# Table of maximum zone-centre phonon frequency without LO shift, Fermi velocity and mean nearest-neighbour distance for crystals of two elements

The table lists 9 crystals of two elements. For each one it gives the maximum zone-centre phonon frequency without LO shift, Fermi velocity and mean nearest-neighbour distance. All values were calculated with HSEsol in the unnamed code.

```
crystal   structure  max. phonon at Γ, no LO shift (cm⁻¹)  mean Fermi velocity (×10⁵ m/s)  mean nearest-neighbour distance (Å)
MoB            Cmcm                                708.69                           7.577                                 2.07
Hf2N      CdI2 type                                529.02                           4.023                                 2.24
TaS       NiAs type                                406.66                           7.675                                 2.49
AlRu      CsCl type                                325.66                           6.928                                 2.56
AlNi      CsCl type                                300.56                           9.701                                 2.46
NiMo           Pmma                                260.99                           4.239                                 2.54
IrMo           Pmma                                232.45                           6.786                                 2.68
RuMo           Pmma                                211.26                           4.355                                 2.64
PtRu3    Cu3Au type                                199.49                           7.742                                 2.66
```

The maximum zone-centre phonon frequency without LO shift does not tell you much about the Fermi velocity here. We see no clear trend. Of all crystals in the table, AlNi has the highest Fermi velocity (9.701 ×10⁵ m/s). Hf2N has the lowest Fermi velocity (4.023 ×10⁵ m/s).